We look at 7 crystals that contain aluminium in this table. The effective hole mass and minimum direct gap were calculated with BLYP, using Quantum ESPRESSO. The crystal structures were relaxed beforehand with a different method, PBEsol. The column for mean atomic mass needs no calculation. The formula gives it directly.

```
crystal     structure  mean atomic mass (u)  hole mass (mₑ)  minimum direct gap (eV)
Al4SbAs3           Cm                 56.81             0.2                      1.1
ScAl2In3N6         Cm                 43.95             1.2                      1.5
Y3Al2InN6        P3m1                 43.30             0.8                      1.5
ScAl2BiO6       I-42m                 40.39             1.1                      2.8
Al2Ga3InN6       P3m1                 38.50             0.7                      1.2
Al2GaInN4        P3m1                 36.82             0.7                      1.4
Sc3Al2InN6       P3m1                 32.31             0.9                      2.2
```

The largest effective hole mass belongs to ScAl2In3N6 (1.2 mₑ). The smallest effective hole mass belongs to Al4SbAs3 (0.2 mₑ). Crystals with a larger minimum direct gap tend to have a larger effective hole mass as well. The tendency does not always hold. For Sc3Al2InN6 the minimum direct gap is 2.2 eV, for ScAl2In3N6 it is 1.5 eV. The effective hole mass of Sc3Al2InN6 is 0.9 mₑ, which is smaller than the 1.2 mₑ of ScAl2In3N6. Among the crystals that contain scandium, 3 in all, the mean effective hole mass is 1.1 mₑ. Among the others it is 0.6 mₑ.